For 8 crystals with the rock-salt structure we computed the Fermi velocity and density of states near the Fermi level at the LAK level in VASP 6.6.1. The results are given in the following table. The crystal structures used here had been relaxed beforehand with PBE. We list the mean atomic mass for reference. It is taken from the formula rather than computed.

```json
[
  {"crystal": "NbN", "mean Fermi velocity (×10⁵ m/s)": 8.4, "DOS within 0.2 eV of the Fermi level (states/eV per atom)": 0.47, "mean atomic mass (u)": 53},
  {"crystal": "CdAs", "mean Fermi velocity (×10⁵ m/s)": 8.4, "DOS within 0.2 eV of the Fermi level (states/eV per atom)": 0.57, "mean atomic mass (u)": 94},
  {"crystal": "NiSi", "mean Fermi velocity (×10⁵ m/s)": 8.0, "DOS within 0.2 eV of the Fermi level (states/eV per atom)": 0.60, "mean atomic mass (u)": 43},
  {"crystal": "NiSb", "mean Fermi velocity (×10⁵ m/s)": 9.1, "DOS within 0.2 eV of the Fermi level (states/eV per atom)": 0.63, "mean atomic mass (u)": 90},
  {"crystal": "FeSi", "mean Fermi velocity (×10⁵ m/s)": 5.8, "DOS within 0.2 eV of the Fermi level (states/eV per atom)": 0.84, "mean atomic mass (u)": 42},
  {"crystal": "TbS", "mean Fermi velocity (×10⁵ m/s)": 3.4, "DOS within 0.2 eV of the Fermi level (states/eV per atom)": 1.05, "mean atomic mass (u)": 95},
  {"crystal": "TbTe", "mean Fermi velocity (×10⁵ m/s)": 2.1, "DOS within 0.2 eV of the Fermi level (states/eV per atom)": 1.77, "mean atomic mass (u)": 143},
  {"crystal": "DyBi", "mean Fermi velocity (×10⁵ m/s)": 0.9, "DOS within 0.2 eV of the Fermi level (states/eV per atom)": 3.20, "mean atomic mass (u)": 186}
]
```

Of all the crystals listed, DyBi has the highest density of states near the Fermi level at 3.20 states/eV per atom, while NbN has the lowest at 0.47 states/eV per atom. The density of states near the Fermi level and the Fermi velocity mostly move in opposite directions here. A crystal with a higher density of states near the Fermi level usually has a lower Fermi velocity. For NiSb against NbN it works the other way: the higher density of states near the Fermi level belongs to NiSb (0.63 states/eV per atom against 0.47 states/eV per atom), but the Fermi velocity of NiSb is higher (9.1 ×10⁵ m/s against 8.4 ×10⁵ m/s).